## Computed band gap, effective electron mass and formation energy for crystals that contain aluminium

The table lists the band gap, effective electron mass and formation energy of 17 crystals that contain aluminium, all calculated with PBEsol in VASP 6.6.1.

```
crystal         structure  band gap (eV)  electron mass (mₑ)  formation energy (eV/atom)
Ga3AlAs4            P-43m          0.745                0.05                     -0.3426
AlGa2As2P           I-4m2          1.271                0.08                     -0.3743
Al4GaSb2As3         I-4m2          0.640                0.12                     -0.2779
Sc6AlInN8            Pmm2          0.313                0.23                     -1.6630
Y3Al2GaN6            P3m1          1.414                0.25                     -1.2147
AlAuS2               R-3m          1.444                0.30                     -0.7441
ScAlIn2O6              Cm          2.198                0.30                     -2.3923
Mg2Al3InO8             Cm          2.962                0.33                     -2.7146
Rb4AlGa3O8          P-4m2          2.786                0.34                     -1.9763
Mg3ScAl3In2O12         Cm          2.997                0.35                     -2.7221
ScZn2Al3O8           R-3m          3.546                0.35                     -2.7694
Al2Ga3P5              R3m          1.374                0.36                     -0.4720
Al3GaP4             P-43m          1.489                0.40                     -0.5296
Sr4Al6O13           I-43m          3.380                0.45                     -3.0775
Sc2AlInO6           P-6m2          2.453                0.54                     -2.9063
LuScAl2O6           Fm-3m          1.789                0.64                     -3.1332
Y3Ta2Al3O14            C2          3.534                1.83                     -3.1606
```

Of all entries, ScZn2Al3O8 shows the largest band gap and Sc6AlInN8 the smallest, with 3.546 eV and 0.313 eV respectively. The band gap and the formation energy tend to move in opposite directions: crystals with a larger band gap mostly show a lower formation energy. The tendency does not hold for Mg2Al3InO8 and LuScAl2O6. Of the two, Mg2Al3InO8 has the larger band gap (2.962 eV against 1.789 eV), while its formation energy is higher: -2.7146 eV/atom against -3.1332 eV/atom. On average, the band gap is 2.849 eV for the 9 crystals that contain oxygen and 1.086 eV for the rest.